## Crystals that contain strontium, with computed volume per atom and band gap

Calculations with rev-vdW-DF2 in CP2K 2026.2 were carried out for 10 crystals that contain strontium, and the resulting volume per atom and band gap are tabulated below. The mean atomic mass is included for reference. It is fixed by the formula and does not come from the calculations.

| crystal | structure | volume per atom (Å³) | band gap (eV) | mean atomic mass (u) |
|---|---|---|---|---|
| SrF2 | fluorite | 16.49 | 6.621 | 41.9 |
| SrZrO3 | cubic perovskite | 14.49 | 3.264 | 45.4 |
| SrZrO3 | Imma | 14.16 | 3.526 | 45.4 |
| SrO | rock salt | 17.53 | 3.373 | 51.8 |
| Sr2ZnWO6 | Fm-3m | 12.74 | 3.058 | 52.0 |
| SrBrF | P4/nmm | 21.95 | 4.999 | 62.2 |
| SrPd2Si2 | I4/mmm | 18.65 | 0.000 | 71.3 |
| SrCu2Sb2 | P4/nmm | 23.34 | 0.000 | 91.6 |
| SrPd5 | P6/mmm | 18.80 | 0.000 | 103.3 |
| SrPd2Sb2 | I4/mmm | 24.67 | 0.000 | 108.8 |

Crystals with a higher mean atomic mass are generally found to have a larger volume per atom as well, although the trend is not followed in every case. Exceptions do occur. For Sr2ZnWO6, a mean atomic mass of 52.0 u is found together with a volume per atom of 12.74 Å³, and for SrF2, a mean atomic mass of 41.9 u together with a volume per atom of 16.49 Å³. Thus Sr2ZnWO6 has the higher mean atomic mass, but its volume per atom is smaller.

With mean atomic mass values of 51.8 u and 52.0 u, SrO and Sr2ZnWO6 are nearly matched, but the volume per atom of SrO (17.53 Å³) differs clearly from that of Sr2ZnWO6 (12.74 Å³). Averaged over the 4 crystals that contain oxygen, the volume per atom comes to 14.73 Å³, against 20.65 Å³ for the crystals that do not.